## Films that contain platinum compared by density of states near the Fermi level and work function

For 9 films that contain platinum, the following table gives the density of states near the Fermi level and work function as calculated with LDA in VASP.

```
crystal	crystal structure	film	DOS within 0.2 eV of the Fermi level (states/eV per atom)	work function (eV)
ZrPt4Si2Ge(100)	–	7 Å, Zr at the surface	0.37	4.3
Pt2SiGe(010)	Pmc2_1	17.9 Å	0.37	4.9
PtGe(001)	Pnma	9.1 Å	0.45	5.0
PtW3Si3Ge2(100)	–	12 Å, Pt at the surface	0.56	5.0
NiPtGe2(010)	Pmc2_1	5.9 Å	0.61	5.0
Pt2TeSeS2(010)	Cm	7.5 Å	0.57	5.4
PtIrMo2(001)	–	10 Å, Ir at the surface	0.80	5.4
CuPt(10-11)	R-3m	9.2 Å	0.75	5.6
Cu3Pt(100)	P2/m	4.2 Å	0.70	5.6
```

If we split the table, the 5 crystals that contain germanium come to a mean density of states near the Fermi level of 0.47 states/eV per atom, against 0.70 states/eV per atom for all others. If you sort the crystals by density of states near the Fermi level, the work function generally climbs along with it, if not at every single step. Not all crystals follow this pattern. The density of states near the Fermi level is higher for PtIrMo2(001) (0.80 states/eV per atom) than for Cu3Pt(100) (0.70 states/eV per atom), whereas the work function of PtIrMo2(001) (5.4 eV) is smaller than that of Cu3Pt(100) (5.6 eV).